Table: band gaps of crystals of space group R-3m that contain oxygen

This table holds the calculated band gaps of 11 crystals of space group R-3m that contain oxygen. The calculations were done in VASP 6.6.1 at the revTPSS level. All calculations start from structures relaxed beforehand with r2SCAN. No calculation is involved in the mean atomic mass. It is fixed by the formula.

| crystal | mean atomic mass (u) | band gap (eV) |
|---|---|---|
| Ga6O | 62.05 | 0.00 |
| VGaO2 | 38.17 | 0.00 |
| Hf5NO4 | 97.05 | 0.00 |
| CuRhO2 | 49.61 | 0.79 |
| Zn2AlIn3O8 | 45.01 | 1.69 |
| B6O | 11.55 | 1.71 |
| Mg2ZnCdO4 | 36.30 | 1.82 |
| AlCuO2 | 30.63 | 1.92 |
| Zn2AlGa3O8 | 35.35 | 2.87 |
| Ca3As2O8 | 30.62 | 4.29 |
| Ca3P2O8 | 23.86 | 5.76 |

In most cases, the crystal with the higher mean atomic mass has the smaller band gap. An exception: Zn2AlGa3O8 has a mean atomic mass of 35.35 u and B6O one of 11.55 u, so the mean atomic mass of Zn2AlGa3O8 is higher. Even so, the band gap of Zn2AlGa3O8 (2.87 eV) is larger than that of B6O (1.71 eV). Compare CuRhO2 with VGaO2 as well: with 49.61 u against 38.17 u, CuRhO2 has the higher mean atomic mass, but with 0.79 eV against 0.00 eV, its band gap is larger.